Computed band gap and elastic constant C33 for a set of crystals that contain copper

Calculations with rVV10 in the unnamed code gave the band gap and elastic constant C33 of 11 crystals that contain copper, which the table reports.

| crystal | structure | band gap (eV) | C33 (GPa) |
|---|---|---|---|
| CuH12C4N20F2 | P4nc | 0.935 | 30 |
| Cu2SnCl6 | R-3 | 0.230 | 30 |
| ZrCu2Cl6 | R-3 | 1.503 | 33 |
| CrCu2S4 | P-42m | 0.237 | 37 |
| TiCu | NiAs type | 0.000 | 154 |
| CoCuSe2 | P-4m2 | 0.000 | 39 |
| Cu2GeCl6 | R-3 | 0.000 | 33 |
| CuH12C4N20Cl2 | P4nc | 0.738 | 31 |
| CuO | P4/nmm | 0.000 | 40 |
| CuGeO2 | P4/nmm | 0.000 | 28 |
| CuI2 | P4_2/nmc | 0.000 | 25 |

Of all entries, TiCu has the highest elastic constant C33 (154 GPa) and CuI2 the lowest elastic constant C33 (25 GPa). The table shows no clear relation between the elastic constant C33 and the band gap.